### Crystals of space group P2/m: computed volume per atom, minimum direct gap and effective hole mass

For 6 crystals of space group P2/m, the volume per atom, minimum direct gap and effective hole mass were calculated with r2SCAN+D3(BJ) using VASP. The values are given below.

```
crystal    volume per atom (Å³)  minimum direct gap (eV)  hole mass (mₑ)
ZrHfTi2S8                20.770                    0.555             0.7
HfTiS4                   20.614                    0.716             0.6
TiPtS4                   19.092                    0.797             0.6
ZrPtS4                   20.571                    1.132             0.6
HfPtS4                   20.478                    1.212             0.7
ZnCdH4O4                  8.809                    2.608             1.2
```

A larger volume per atom mostly goes together with a smaller minimum direct gap in this table. An exception is found for ZrPtS4 and TiPtS4: ZrPtS4 has the larger volume per atom of the two (20.571 Å³ against 19.092 Å³), yet its minimum direct gap is larger (1.132 eV against 0.797 eV). In terms of volume per atom, ZrHfTi2S8 comes out on top with 20.770 Å³, and ZnCdH4O4 at the bottom with 8.809 Å³.